For 11 films that contain silicon we compute the work function, density of states near the Fermi level and surface energy with PBE, using CP2K 2026.2, and collect the results in the table below.

```
crystal,crystal structure,film,work function (eV),DOS within 0.2 eV of the Fermi level (states/eV per atom),surface energy (J/m²)
RhSi(010),P2_1/c,9.2 Å,4.70,0.313,1.8
PtSi2SnC2(010),Imm2,4.8 Å,4.95,0.321,1.6
ZrHfSi2(010),P2_1/m,5.7 Å,3.82,0.397,1.8
SiGe6C(11-20),P3m1,5.8 Å,4.79,0.398,0.7
Ni2SiGe(010),Pmc2_1,17.2 Å,4.44,0.443,1.9
CoPtSi4(11-20),R-3m,5.8 Å,4.92,0.464,1.4
TiNiSi4(11-20),R-3m,5.5 Å,4.72,0.584,1.5
TiIrSi2(010),P2_1/m,8.0 Å,4.88,0.623,1.4
ZrTiSi4(110),F222,8.6 Å,4.03,0.623,2.0
TiTaSi4(110),F222,6.3 Å,4.30,0.640,2.5
FeSi2(111),fluorite,12.4 Å,5.01,0.820,1.4
```

As a rule, though not without exception, the crystals with the larger work function show the lower surface energy. PtSi2SnC2(010) and SiGe6C(11-20) depart from the trend. With a work function of 4.95 eV, PtSi2SnC2(010) exceeds SiGe6C(11-20) (4.79 eV), yet the surface energy of PtSi2SnC2(010), 1.6 J/m², is higher than that of SiGe6C(11-20), 0.7 J/m². TiTaSi4(110) shows the highest surface energy in the table (2.5 J/m²), while SiGe6C(11-20) shows the lowest (0.7 J/m²).